**Computed values: distance to the site's neighbours and maximum atomic spin moment of point defects in crystals that contain zinc**

Below are 8 point defects in crystals that contain zinc. For each, the distance to the site's neighbours and maximum atomic spin moment were calculated. The calculations used PBE in VASP.

\begin{tabular}{lrrrr}
\hline
crystal & crystal structure & defect & mean distance to neighbours (Å) & max. spin moment of an atom (μB) \\
\hline
MgZnH4O4 & – & Cu-doped, sheet, cell of 40 atoms & 2.1502 & 0.6 \\
MgZnO2 & Cm & 16.7\% N & 2.0327 & 0.5 \\
Mg5ZnO6 & P2/m & N-doped, cell of 24 atoms & 2.1511 & 0.5 \\
Li4ZnH3N3 & Imm2 & 16.7\% C & 1.1114 & 0.3 \\
MgZnSi2N4 & P2\_1 & 6.25\% C & 1.8211 & 0.3 \\
NaYZnN2 & I4mm & Au-doped, cell of 25 atoms & 2.0318 & 0.3 \\
Mg2Zn3O5 & C2/m & N-doped, cell of 30 atoms & 2.1227 & 0.3 \\
Zn5HgTeS5 & P3m1 & Ga-doped, cell of 36 atoms & 2.5349 & 0.2 \\
\hline
\end{tabular}

The distance to the site's neighbours ranges from 1.1114 Å for Li4ZnH3N3 with 16.7% C to 2.5349 Å for Ga-doped Zn5HgTeS5. The distance to the site's neighbours and the maximum atomic spin moment are not clearly related here.

Compare MgZnO2 with 16.7% N and Au-doped NaYZnN2. Their distance to the site's neighbours is close, at 2.0327 Å and 2.0318 Å. Their maximum atomic spin moment is far apart, at 0.5 μB and 0.3 μB. The crystals that contain nitrogen number 3. They have a mean distance to the site's neighbours of 1.6548 Å. For the rest it is 2.1983 Å.